# Table of bulk modulus and minimum optical phonon frequency for crystals of space group P6_3mc

All 7 crystals of space group P6_3mc in the table were run through SevenNet 0.13.0 with SevenNet-l3i5 to obtain their bulk modulus and minimum optical phonon frequency.

```
crystal   bulk modulus (GPa)  min. optical phonon at Γ (cm⁻¹)
TiSiC2                 165.4                               88
Mg2Ge3O8               146.1                               83
MgZnSe2                 48.2                               35
Mg3Te2Se                35.4                               25
Hg2SeS                  45.5                               19
CaCdGeP2                40.6                               21
Zn3Te2Se                47.3                               25
```

Of all entries, TiSiC2 comes out with the highest bulk modulus (165.4 GPa) and Mg3Te2Se with the lowest bulk modulus (35.4 GPa). There is a general tendency for a higher bulk modulus to come with a higher minimum optical phonon frequency. Not every pair follows the tendency. The bulk modulus of Hg2SeS is higher than that of Mg3Te2Se (45.5 GPa versus 35.4 GPa), while its minimum optical phonon frequency of 19 cm⁻¹ is lower than the 25 cm⁻¹ of Mg3Te2Se. Those that contain selenium, 4 in number, average a bulk modulus of 44.1 GPa. For the other crystals the mean is 117.4 GPa.